### Calculated formation energy, volume per atom and density for crystals of space group R-3

The following table gives formation energy, volume per atom and density for 9 crystals of space group R-3, as calculated by SevenNet 0.13.0 at the SevenNet-0 level. The column for mean atomic mass is computed from the formula alone.

```
crystal    formation energy (eV/atom)  mean atomic mass (u)  volume per atom (Å³)  density (g/cm³)
ScAl3O6                         -3.13                  22.2                   9.5            3.877
ScAlO3                          -3.27                  24.0                  10.3            3.883
ScGaO3                          -2.69                  32.5                  11.0            4.918
MgSnO3                          -2.12                  38.2                  11.7            5.404
ScInO3                          -2.57                  41.6                  12.6            5.457
TlAgGe2O6                       -1.09                  55.4                  14.8            6.209
NbCu2SbO6                       -1.42                  43.8                  11.6            6.276
PtSnBi2O6                       -1.02                  82.8                  14.3            9.604
Zr3Nb3Hg2                        0.02                 119.2                  20.4            9.701
```

Density ranges from 3.877 g/cm³ for ScAl3O6 to 9.701 g/cm³ for Zr3Nb3Hg2. A higher mean atomic mass mostly goes with a higher density. TlAgGe2O6 and NbCu2SbO6 do not follow this tendency. The mean atomic mass of TlAgGe2O6 is higher (55.4 u vs. 43.8 u), yet its density is lower than that of NbCu2SbO6 (6.209 g/cm³ vs. 6.276 g/cm³). The 4 crystals that contain scandium have a mean density of 4.534 g/cm³. For the others, the mean is 7.439 g/cm³.